**Calculated change in volume per atom and gap between filled and empty levels for a set of point defects in crystals that contain silicon**

We report the change in volume per atom and gap between filled and empty levels of 7 point defects in crystals that contain silicon. All values were obtained from PBEsol calculations performed with the unnamed code.

```
crystal    crystal structure                      defect  change in volume (%)  gap between filled and empty levels (eV)
SiC                     P3m1  Te-doped, cell of 40 atoms                   2.7                                      0.00
SiGe4                   R-3m   P-doped, cell of 70 atoms                   0.4                                      0.00
MgCu2SiS4             Pmn2_1  As-doped, cell of 32 atoms                   1.1                                      0.00
La2Si2O7              P2_1/m                      25% Bi                   3.5                                      0.18
HfSiO4              I4_1/amd                      25% Re                   4.6                                      0.29
TiSiO4                    C2                     4.17% N                   0.4                                      0.39
ZrSiO4                I4_1/a  Ge-doped, cell of 48 atoms                   0.8                                      4.20
```

Within this table, no clear relation between the change in volume per atom and the gap between filled and empty levels is apparent.